For 10 crystals of four elements, the density, band gap, extinction coefficient at 193 nm and formation energy were computed with HSE06, using VASP 6.6.1. The results are given in the table.

| crystal | structure | density (g/cm³) | band gap (eV) | extinction coefficient at 193 nm | formation energy (eV/atom) |
|---|---|---|---|---|---|
| Ti2SnPbO6 | I4mm | 6.4 | 2.40 | 0.97 | -2.404 |
| Li2AlGaSe4 | I-4 | 3.8 | 3.62 | 1.47 | -1.149 |
| ScInAg2S4 | P2/m | 4.4 | 2.01 | 1.70 | -0.933 |
| MgPb2SeS2 | I4/mmm | 6.5 | 1.61 | 1.84 | -0.818 |
| MgSn2SeS2 | I4/mmm | 4.7 | 0.84 | 1.71 | -0.691 |
| Mg3ZnSe2S2 | Cmm2 | 3.2 | 3.45 | 1.28 | -1.321 |
| Sc2CuAgS4 | P222_1 | 3.6 | 2.45 | 1.28 | -1.303 |
| CuBSeS | P-4 | 5.0 | 2.59 | 1.81 | -0.339 |
| CuBSeS | I2_12_12_1 | 5.0 | 2.58 | 1.80 | -0.342 |
| AlGaCu2Se4 | I-4 | 5.1 | 1.81 | 1.69 | -0.733 |

Crystals with a higher extinction coefficient at 193 nm mostly have a higher formation energy as well, though this is a tendency and not a strict rule. The trend does not hold for MgPb2SeS2 and MgSn2SeS2. The extinction coefficient at 193 nm is 1.84 for MgPb2SeS2 and 1.71 for MgSn2SeS2, while the formation energy is -0.818 eV/atom and -0.691 eV/atom respectively, so the formation energy of MgPb2SeS2 is lower. Looking at the extinction coefficient at 193 nm column, the largest value is 1.84 for MgPb2SeS2 and the smallest is 0.97 for Ti2SnPbO6.

A word of caution: calculations like these cannot show whether all of these crystals can be made, and a few of them exist only on paper.